The table lists the elastic constant C33, Poisson's ratio, mean nearest-neighbour distance and elastic constant C12 of 7 crystals that contain iridium, as calculated with SevenNet-0 in SevenNet 0.13.0.

| crystal | C33 (GPa) | Poisson's ratio | mean nearest-neighbour distance (Å) | C12 (GPa) |
|---|---|---|---|---|
| MnIr (P4/mmm) | 372.4 | 0.33 | 2.629 | 68.16 |
| Ti2Ta2NbIr5 (P4/mmm) | 344.9 | 0.42 | 2.766 | 225.79 |
| Ca2IrSnO6 (P4/mmm) | 286.7 | 0.35 | 2.162 | 145.62 |
| VIrO3 (R3c) | 247.4 | 0.40 | 2.020 | 193.23 |
| NiAgIr2 (P4mm) | 228.7 | 0.35 | 2.644 | 72.06 |
| Ni2IrSi6 (P-3m1) | 224.4 | 0.47 | 2.348 | 159.51 |
| Al4CuIr (I422) | 129.2 | 0.45 | 2.582 | 119.23 |

Among the listed crystals, the Poisson's ratio is highest for Ni2IrSi6, at 0.47, and lowest for MnIr, at 0.33. A tendency can be seen for the elastic constant C33 to be lower in crystals whose Poisson's ratio is higher. Ti2Ta2NbIr5 and NiAgIr2 go against this. Although the Poisson's ratio of Ti2Ta2NbIr5 (0.42) is higher than that of NiAgIr2 (0.35), a higher elastic constant C33 is obtained for Ti2Ta2NbIr5: 344.9 GPa against 228.7 GPa.